Young's modulus, bulk modulus and volume per atom of crystals of space group I-42d that contain sulfur

The table lists the Young's modulus, bulk modulus and volume per atom of 8 crystals of space group I-42d that contain sulfur. All values were calculated with r2SCAN in GPAW 26.7.0.

\begin{tabular}{lrrr}
\hline
crystal & Young's modulus (GPa) & bulk modulus (GPa) & volume per atom (Å³) \\
\hline
GaCuS2 & 99.82 & 86.3 & 18.80 \\
Ga2GeS & 96.14 & 67.1 & 22.19 \\
AgGaS2 & 52.09 & 69.6 & 21.71 \\
GeS2 & 39.76 & 24.3 & 24.15 \\
InAgS2 & 39.09 & 59.3 & 24.62 \\
TlAgS2 & 34.93 & 54.4 & 25.71 \\
NaGaS2 & 33.36 & 38.6 & 22.93 \\
SnS2 & 21.17 & 14.8 & 28.61 \\
\hline
\end{tabular}

The volume per atom ranges from 18.80 Å³ for GaCuS2 to 28.61 Å³ for SnS2. The volume per atom tends to fall as the Young's modulus rises. Some crystals do not follow this. InAgS2 has a higher Young's modulus than NaGaS2, at 39.09 GPa against 33.36 GPa. Yet its volume per atom is larger, at 24.62 Å³ against 22.93 Å³. The mean volume per atom is 21.41 Å³ for the 4 crystals that contain gallium. It is 25.77 Å³ for the remaining ones.